Results for yttrium-doped crystals: substitution energy and maximum gap near the Fermi level

The substitution energy and maximum gap near the Fermi level shown here for 10 yttrium-doped crystals come from r2SCAN calculations run in GPAW 26.7.0.

| crystal | crystal structure | defect | substitution energy (eV) | max. gap near the Fermi level (eV) |
|---|---|---|---|---|
| MgZn3O4 | P3m1 | Y-doped, cell of 32 atoms | -0.28 | 1.482 |
| La2O3 | Ia-3 | Y-doped, cell of 40 atoms | -0.35 | 3.811 |
| LaNbO4 | C2/c | Y-doped, cell of 24 atoms | -0.10 | 4.198 |
| BaH2 | Pnma | Y-doped, cell of 24 atoms | 0.69 | 2.581 |
| CaH2 | Pnma | Y-doped, cell of 24 atoms | 0.63 | 3.339 |
| Zr3TiO8 | I-42m | Y-doped, cell of 24 atoms | 2.45 | 3.676 |
| Zr3HfO8 | Amm2 | Y-doped, cell of 24 atoms | 2.46 | 4.643 |
| ZrHfO4 | I4_1/a | Y-doped, cell of 24 atoms | 2.57 | 4.676 |
| Cu2ZnSnS4 | I-4 | Y-doped, cell of 32 atoms | -3.25 | 0.633 |
| Sr2ZnN2 | I4/mmm | Y-doped, cell of 25 atoms | -1.10 | 0.817 |

The maximum gap near the Fermi level ranges from 0.633 eV for Y-doped Cu2ZnSnS4 up to 4.676 eV for Y-doped ZrHfO4. In most cases, the crystals with a higher substitution energy also show a larger maximum gap near the Fermi level. Y-doped BaH2 doesn't follow this tendency: its substitution energy is higher than that of Y-doped La2O3 (0.69 eV against -0.35 eV), yet its maximum gap near the Fermi level is smaller (2.581 eV against 3.811 eV). On average, the maximum gap near the Fermi level is 0.977 eV for the 3 crystals that contain zinc and 3.846 eV for the rest. These are neutral defects, with energies given for exchange of atoms with the pure elements.